Calculated density of states near the Fermi level and defect formation energy of point defects in crystals that contain copper

The entries of the following table give the density of states near the Fermi level and defect formation energy of 11 point defects in crystals that contain copper, as computed with PBEsol in SIESTA.

| crystal | crystal structure | defect | DOS within 0.4 eV of the Fermi level (states/eV per atom) | defect formation energy (eV) |
|---|---|---|---|---|
| Hf2Cu | I4/mmm | Cu-on-Hf antisite, −1% biaxial strain in the (001) plane, cell of 27 atoms | 0.693 | 1.3 |
| AlCu | P2_1/m | Al-on-Cu antisite (12-fold site), cell of 32 atoms | 0.241 | 0.9 |
| CoNiCu4 | R-3m | Co-on-Ni antisite, cell of 24 atoms | 1.121 | 0.7 |
| TiAlCu6 | Pmm2 | Cu-on-Al antisite, cell of 32 atoms | 0.471 | 1.0 |
| Al4CuRu | P4/mmm | Ru-on-Al antisite, cell of 24 atoms | 0.403 | 0.8 |
| Al5NiCu | R3m | Ni-on-Cu antisite, cell of 28 atoms | 0.400 | −0.6 |
| CoCuSn2 | P-3m1 | Cu-on-Co antisite, cell of 36 atoms | 0.595 | 0.0 |
| TaAl7CuMo2 | Cm | Al vacancy (next to 7 Al, 3 Mo and 2 Ta), cell of 32 atoms | 0.375 | 2.2 |
| CuS2 | Pa-3 | S interstitial, cell of 25 atoms | 0.425 | 2.7 |
| Al3Ni2Cu | P4mm | Ni-on-Cu antisite, cell of 24 atoms | 0.371 | −0.3 |
| MgCuSb | I-4m2 | Cu-on-Sb antisite, −1.5% biaxial strain in the (001) plane, cell of 24 atoms | 0.183 | 1.8 |

Neither a rising nor a falling tendency of the defect formation energy with the density of states near the Fermi level can be made out in these data. Among all entries, the highest density of states near the Fermi level is found for the Co-on-Ni antisite in CoNiCu4 and the lowest density of states near the Fermi level for the Cu-on-Sb antisite in MgCuSb, with values of 1.121 states/eV per atom and 0.183 states/eV per atom respectively. Averaged over the 6 crystals that contain aluminium, the density of states near the Fermi level is 0.377 states/eV per atom, compared with 0.603 states/eV per atom for the others. For the Ru-on-Al antisite in Al4CuRu and the Ni-on-Cu antisite in Al5NiCu, the density of states near the Fermi level takes almost the same value (0.403 states/eV per atom and 0.400 states/eV per atom), whereas the defect formation energy clearly does not (0.8 eV and −0.6 eV). All defects considered here are neutral. Their energies are given for atoms exchanged with the pure elements.